The mean nearest-neighbour distance and density in this table belong to 12 crystals of three elements and result from calculations with PBEsol in VASP. Unlike the other columns, the mean atomic mass comes from the chemical formula, not from a calculation.

```
crystal             mean atomic mass (u)  mean nearest-neighbour distance (Å)  density (g/cm³)
HfMoS5 (Pmn2_1)                     62.1                                 2.31             4.09
NbCuO3 (C2/m)                       40.9                                 1.83             4.93
Mg3SnO4 (Cm)                        32.0                                 2.01             3.97
FeCoPt2 (P4/mmm)                   126.2                                 2.63            16.09
MgCdTe2 (Pmc2_1)                    98.0                                 2.79             4.81
SrLi9Co2 (P6/mmm)                   22.3                                 2.62             2.05
Zr6Al16Co7 (Fm-3m)                  48.0                                 2.52             5.44
Ga3In2P5 (R3m)                      59.4                                 2.40             4.45
PC2N (P222_1)                       17.3                                 1.62             3.81
Rh6Sn5B2 (P-62m)                    94.8                                 2.38             9.84
Ba3Hf3Al2 (P-4m2)                  125.2                                 3.22             7.48
NiAuSe2 (Amm2)                     103.4                                 2.39             8.30
```

As the mean atomic mass rises, the density tends to rise too. HfMoS5 and NbCuO3 go against the tendency. The mean atomic mass of HfMoS5 is higher (62.1 u, compared with 40.9 u), and still its density is lower: 4.09 g/cm³ compared with 4.93 g/cm³. The volume per atom decides the comparison here. It reaches 25.21 Å³ in HfMoS5 but only 13.79 Å³ in NbCuO3, so HfMoS5 ends up less dense even with its heavier atoms. Another exception appears for MgCdTe2 and Zr6Al16Co7. The mean atomic mass of MgCdTe2 is higher than that of Zr6Al16Co7, at 98.0 u versus 48.0 u, but MgCdTe2 has a lower density: 4.81 g/cm³ compared with 5.44 g/cm³. MgCdTe2 has the heavier atoms but a lower density than Zr6Al16Co7. The reason is the volume per atom, which is 33.82 Å³ for MgCdTe2 and 14.66 Å³ for Zr6Al16Co7. Of all entries, FeCoPt2 shows the highest density (16.09 g/cm³) and SrLi9Co2 the lowest (2.05 g/cm³). FeCoPt2 and Ba3Hf3Al2 have nearly the same mean atomic mass (126.2 u and 125.2 u) but clearly different densities: 16.09 g/cm³ and 7.48 g/cm³.